Calculations with PBEsol in VASP yield the Young's modulus, mean nearest-neighbour distance and elastic constant C44 of 10 crystals of three elements, which the table collects.

| crystal | structure | Young's modulus (GPa) | mean nearest-neighbour distance (Å) | C44 (GPa) |
|---|---|---|---|---|
| Cd3PbTe4 | P-43m | 14 | 2.8652 | 4 |
| TiOsTe | half-Heusler | 172 | 2.6434 | 66 |
| YOs2Si2 | I4/mmm | 231 | 2.5385 | 89 |
| AlGaSe3 | R3c | 84 | 2.5178 | 25 |
| Sc3ZnC | Pm-3m | 131 | 2.4155 | 62 |
| Zn2TeS | R3m | 71 | 2.4001 | 23 |
| CoSbS | P2_13 | 227 | 2.3545 | 80 |
| KPtF3 | cubic perovskite | 34 | 2.3301 | 4 |
| WMo3N4 | P-3m1 | 578 | 2.1486 | 233 |
| NbSiC2 | P3m1 | 229 | 1.9618 | 58 |

The Young's modulus and the elastic constant C44 mostly rise together: crystals with a higher Young's modulus usually show a higher elastic constant C44. Compare NbSiC2 and TiOsTe: the first has the higher Young's modulus, 229 GPa against 172 GPa, but its elastic constant C44 is lower, 58 GPa against 66 GPa.